**Single layers: minimum direct gap, ionisation energy and electron affinity**

We start from a table of 6 single layers. The columns give the minimum direct gap, ionisation energy and electron affinity, which were obtained from WC calculations run in GPAW. Keep in mind that the geometries come from an earlier relaxation with PBE+D3(BJ).

| crystal | minimum direct gap (eV) | ionisation energy (eV) | electron affinity (eV) |
|---|---|---|---|
| MoSe2 | 1.5 | 5.34 | 3.8 |
| WMoSe4 | 1.5 | 5.24 | 3.7 |
| ZrHfSe4 | 0.4 | 5.51 | 5.2 |
| CdMoTeO6 | 3.2 | 8.10 | 4.9 |
| NbAlBr2N2 | 1.9 | 5.56 | 4.5 |
| CdCl2 | 3.9 | 7.97 | 4.1 |

As a rule, minimum direct gap and ionisation energy move together in this table. A larger minimum direct gap tends to come with a higher ionisation energy, though not in every case. Compare WMoSe4 and ZrHfSe4. WMoSe4 has the larger minimum direct gap, 1.5 eV against 0.4 eV. But its ionisation energy, 5.24 eV, is lower than the 5.51 eV of ZrHfSe4. The 3 crystals that contain selenium have a mean minimum direct gap of 1.1 eV. For the others, the mean is 3.0 eV. The minimum direct gap ranges from 0.4 eV for ZrHfSe4 up to 3.9 eV for CdCl2.